For 10 crystals of three elements, the volumes per atom were calculated with LDA using VASP, and the results are collected in the following table. As for the mean atomic mass, it follows from the formula rather than from the calculations.

| crystal | structure | volume per atom (Å³) | mean atomic mass (u) |
|---|---|---|---|
| ZnGa2O4 | spinel | 10.1 | 38.4 |
| TiSeS | P3m1 | 18.7 | 53.0 |
| ZnPb2N2 | P-3m1 | 19.6 | 101.6 |
| YScO3 | P6_3/mmc | 13.0 | 36.4 |
| ZnGaAs2 | I-42d | 21.6 | 71.2 |
| Cd2SeS | P3m1 | 25.6 | 84.0 |
| YPd2P2 | I4/mmm | 15.7 | 72.7 |
| Sn4SeS3 | Pm | 23.4 | 81.2 |
| KZnF3 | cubic perovskite | 12.6 | 32.3 |
| AgPdO2 | Pmmm | 12.9 | 61.6 |

Of all the entries, Cd2SeS reaches the largest volume per atom and ZnGa2O4 the smallest volume per atom, at 25.6 Å³ and 10.1 Å³ respectively. A tendency can be seen for the volume per atom to be larger in crystals whose mean atomic mass is higher.

Compared with Sn4SeS3, ZnPb2N2 has the higher mean atomic mass (101.6 u against 81.2 u). Even so, its volume per atom is smaller: 19.6 Å³ against 23.4 Å³. Taken on their own, the 3 crystals that contain oxygen give a mean volume per atom of 12.0 Å³, against 19.6 Å³ for the rest.